We calculated the band gap, bulk modulus and shear modulus of 13 crystals that contain sulfur with AM05, using SIESTA 5.4.2, and collected the results in this table.

| crystal | structure | band gap (eV) | bulk modulus (GPa) | shear modulus (GPa) |
|---|---|---|---|---|
| Ga2CdS4 | I-4 | 2.30 | 38.2 | 22.22 |
| Mg3HgSe2S2 | Cmm2 | 1.72 | 52.0 | 14.62 |
| Be2TeS | P-4m2 | 1.56 | 77.4 | 51.72 |
| HfSF2 | P4/mmm | 1.45 | 104.2 | 49.37 |
| ZrSF2 | P4/mmm | 1.12 | 88.6 | 40.06 |
| Zn2CdHgS4 | Cm | 1.03 | 64.2 | 21.96 |
| Cd3SeS2 | Imm2 | 1.00 | 61.5 | 17.02 |
| SrCu2S2 | I4/mmm | 0.96 | 78.5 | 32.53 |
| Pb3SeS2 | P-3m1 | 0.42 | 54.4 | 31.53 |
| TiSF2 | P4/mmm | 0.15 | 97.8 | 51.31 |
| Hg3SeS2 | Imm2 | 0.00 | 69.7 | 19.29 |
| Ge3SeS2 | P-3m1 | 0.00 | 64.8 | 48.69 |
| Ta2SbPS2 | Cm | 0.00 | 89.2 | 40.80 |

The bulk modulus and the shear modulus mostly move together, so a higher bulk modulus usually means a higher shear modulus. Cd3SeS2 and Ga2CdS4 go against the trend. With 61.5 GPa against 38.2 GPa, Cd3SeS2 has the higher bulk modulus, yet its shear modulus of 17.02 GPa is lower than the 22.22 GPa of Ga2CdS4. On average, the bulk modulus is 96.9 GPa for the 3 crystals that contain fluorine and 65.0 GPa for the rest. Among these, HfSF2 has the highest bulk modulus (104.2 GPa) and Ga2CdS4 has the lowest bulk modulus (38.2 GPa).